Computed values of longitudinal speed of sound and lattice parameter a for crystals with the cubic perovskite structure

The table below lists the longitudinal speed of sound and lattice parameter a of 11 crystals with the cubic perovskite structure, as calculated with PET-MAD-S 1.6 in UPET 0.3.1.

```
crystal	longitudinal speed of sound (km/s)	a (Å)
CaTiO3	9.26	3.8505
SrTiO3	8.02	3.9060
NaMoO3	7.97	3.8644
BaTiO3	7.28	3.9936
SrMoO3	6.70	3.9705
SrHfO3	6.42	4.1155
InWO3	6.20	3.9719
NaMoS3	5.99	4.7423
BaTaO3	5.89	4.0864
CsMgF3	5.20	4.1917
CsSnF3	3.94	4.7275
```

The longitudinal speed of sound is highest for CaTiO3, with 9.26 km/s, and lowest for CsSnF3, with 3.94 km/s. A larger lattice parameter a is usually accompanied by a lower longitudinal speed of sound in this table. Not every pair follows the trend. NaMoS3, whose lattice parameter a is larger than that of CsMgF3 (4.7423 Å versus 4.1917 Å), has a longitudinal speed of sound of 5.99 km/s, which is higher than the 5.20 km/s found for CsMgF3. A steady decline in the longitudinal speed of sound is seen down the group in the series CaTiO3 9.26 km/s, SrTiO3 8.02 km/s, BaTiO3 7.28 km/s.